### Crystals that contain antimony: volume per atom and maximum zone-centre phonon frequency without LO shift

We report the volume per atom and maximum zone-centre phonon frequency without LO shift of 8 crystals that contain antimony. The values were obtained from rev-vdW-DF2 calculations in VASP 6.6.1.

```
crystal        structure  volume per atom (Å³)  max. phonon at Γ, no LO shift (cm⁻¹)
BSbN2              P-3m1                  14.0                                734.25
BSb                P-6m2                  22.9                                714.74
SbP5                  Cm                  21.0                                427.93
NaSbS2              R-3m                  22.7                                252.69
GaSb         zinc blende                  29.4                                212.61
Sb8Se9              R-3m                  27.5                                196.82
GeBi2Sb2Te7        P-3m1                  32.5                                162.99
CdSnBiSb            Pmm2                  28.6                                113.66
```

In most cases, the crystals with the higher maximum zone-centre phonon frequency without LO shift have the smaller volume per atom. A departure from this pattern appears for BSb and SbP5. The maximum zone-centre phonon frequency without LO shift is higher for BSb (714.74 cm⁻¹) than for SbP5 (427.93 cm⁻¹), yet the volume per atom is larger for BSb (22.9 Å³) than for SbP5 (21.0 Å³).